Point defects in crystals that contain silver: calculated maximum shift of a host atom and defect formation energy

The values in the table were obtained from PET-OMAD-S calculations in UPET and cover the maximum shift of a host atom and defect formation energy of 17 point defects in crystals that contain silver.

```
crystal      crystal structure                                                                               defect  max. shift of a host atom (Å)  defect formation energy (eV)
Li3Ag3Sn2                 Pmm2             Sn interstitial, −1% biaxial strain in the (001) plane, cell of 33 atoms                           2.64                          1.71
Cu3AgAs4S4                  Pm                                            S vacancy (site 2 of 4), cell of 23 atoms                           0.87                          1.96
TiAg                    P4/nmm                                                    Ti interstitial, cell of 33 atoms                           0.65                          3.77
InAgAu3                   P3m1                           Au vacancy (next to 3 Ag, 6 Au and 2 In), cell of 29 atoms                           0.52                          0.40
Ag2O                     Pn-3m                                                         Ag vacancy, cell of 47 atoms                           0.30                          0.29
ScZrAgS4                  Imma                                                         Zr vacancy, cell of 27 atoms                           0.23                          9.05
Li2In2Ag                   R3m                                                  Li-on-Ag antisite, cell of 35 atoms                           0.15                         −0.35
AgPt3                     Cmmm  Pt vacancy (site 1 of 2), +0.5% biaxial strain in the (110) plane, cell of 31 atoms                           0.13                          1.35
Nb3Ag                     P2/m                                                         Ag vacancy, cell of 31 atoms                           0.11                          2.29
Ag3AsS4                  P-43m                                                   As-on-S antisite, cell of 32 atoms                           0.10                          1.14
AlAgTe2                   R-3m                                                  Ag-on-Al antisite, cell of 52 atoms                           0.08                          0.84
Li2InAg                  F-43m                                                  In-on-Ag antisite, cell of 32 atoms                           0.08                         −0.22
CaHfAg2Sn4              P4/mmm                                 Ag vacancy (next to 4 Ca and 8 Sn), cell of 31 atoms                           0.07                          0.25
Ti4Al5Ag                P4/mmm                                           Al vacancy (site 1 of 3), cell of 39 atoms                           0.07                          2.86
Cu3AgPt                    R3m                                                         Pt vacancy, cell of 34 atoms                           0.06                          1.65
Ca3Ag3SbAs2              P-62m                                                  Ag-on-As antisite, cell of 27 atoms                           0.06                          2.56
Ag                         fcc                                                         Ag vacancy, cell of 26 atoms                           0.03                          1.00
```

- Comparing the defect formation energy with the maximum shift of a host atom gave no clear pattern for the crystals in the table.
- The highest defect formation energy in the table was found for the Zr vacancy in ScZrAgS4 (9.05 eV), the lowest defect formation energy for the Li-on-Ag antisite in Li2In2Ag (−0.35 eV).
- The 3 crystals that contain sulfur had a mean defect formation energy of 4.05 eV, against 1.31 eV for the remaining crystals.

Each defect was neutral, and its energy was calculated for exchange of atoms with the pure elements.